Crystals of space group R3m that contain arsenic and their formation energies

For this table we took 9 crystals of space group R3m that contain arsenic and ran PBE calculations in GPAW 26.7.0 to get their formation energies. Mean atomic mass was taken straight from the formula rather than from the calculations.

```
crystal     formation energy (eV/atom)  mean atomic mass (u)
Bi5As3                            0.02                158.71
In2SbAs                          -0.17                106.58
AlIn3Sb3As                       -0.16                101.46
MgIrAs2                           0.00                 91.59
Ga2SbAs                          -0.23                 84.03
Al2SbAs                          -0.29                 62.66
AlInAsP                          -0.36                 61.92
GaBAs2                            0.05                 57.59
B2SbAs                            0.23                 54.58
```

Between mean atomic mass and formation energy we found no clear relation in this table. The series B2SbAs 0.23 eV/atom, Al2SbAs -0.29 eV/atom, Ga2SbAs -0.23 eV/atom, In2SbAs -0.17 eV/atom showed no steady trend in formation energy down the group. The 3 crystals that contain aluminium had a mean formation energy of -0.27 eV/atom, compared with -0.02 eV/atom for the others. The highest formation energy in the table belonged to B2SbAs (0.23 eV/atom), and the lowest formation energy belonged to AlInAsP (-0.36 eV/atom).